# Table of calculated band gaps: crystals that contain lead

Using VASP with G0W0@PBE, we calculated the band gaps of 10 crystals that contain lead. The table summarizes the values. The structures used here come from an earlier relaxation with r2SCAN. The mean atomic mass in the table is not a result of the calculations. It follows directly from the formula.

| crystal | structure | band gap (eV) | mean atomic mass (u) |
|---|---|---|---|
| CaPb3 | Cu3Au type | 0.00 | 165.4 |
| SrPb3 | Cu3Au type | 0.00 | 177.3 |
| PbSe | rock salt | 0.73 | 143.1 |
| CsPbI3 | cubic perovskite | 2.18 | 144.2 |
| CsPbBr3 | cubic perovskite | 2.68 | 116.0 |
| CsPbCl3 | cubic perovskite | 3.31 | 89.3 |
| KPbCl3 | cubic perovskite | 3.32 | 70.5 |
| ZrHfPb2O6 | R3m | 3.52 | 78.0 |
| BaHf2PbO6 | Pmm2 | 4.32 | 79.8 |
| SnPbB2O6 | R-3 | 5.34 | 44.4 |

The series CsPbCl3 3.31 eV, CsPbBr3 2.68 eV, CsPbI3 2.18 eV replaces one element by the next one down its group. The band gap decreases at every step. The mean atomic mass and the band gap mostly move in opposite directions. A crystal with a higher mean atomic mass usually has a smaller band gap.

Compare BaHf2PbO6 and KPbCl3: the mean atomic mass is higher for BaHf2PbO6 (79.8 u as opposed to 70.5 u), yet the band gap of BaHf2PbO6 is larger, at 4.32 eV against 3.32 eV. Averaged over the 3 crystals that contain oxygen, the band gap is 4.39 eV, compared with 1.75 eV for the rest.